### Ionisation energy, minimum direct gap and electron affinity for films that contain cadmium

The table below gives the ionisation energy, minimum direct gap and electron affinity of 6 films that contain cadmium, which I calculated with PBE+D3 in Quantum ESPRESSO. Structural relaxation was done separately, with PBEsol, before these runs.

```
crystal          crystal structure    film  ionisation energy (eV)  minimum direct gap (eV)  electron affinity (eV)
ZnCdTe2(11-20)                 R3m   8.9 Å                   5.249                    1.643                    3.61
CdHgTeS(11-20)                 R3m   8.7 Å                   5.326                    0.914                    4.41
CdZnS2(11-20)                 P3m1   7.9 Å                   6.110                    2.220                    3.89
CdHgTeSe(11-20)                R3m   8.9 Å                   5.227                    0.820                    4.41
ZnCd2SeS2(010)                Imm2  18.2 Å                   5.687                    1.365                    4.32
MgCd2Te3(010)                 Imm2   6.9 Å                   5.505                    1.834                    3.67
```

The ionisation energy is highest for CdZnS2(11-20) and lowest for CdHgTeSe(11-20). I see a general tendency for minimum direct gap and ionisation energy to increase together. The tendency does not hold for ZnCdTe2(11-20) and CdHgTeS(11-20). Although ZnCdTe2(11-20) has the larger minimum direct gap, 1.643 eV compared with 0.914 eV, its ionisation energy of 5.249 eV is lower than the 5.326 eV of CdHgTeS(11-20). Among the 3 entries that contain sulfur, the ionisation energy averages 5.708 eV. The remaining crystals average 5.327 eV.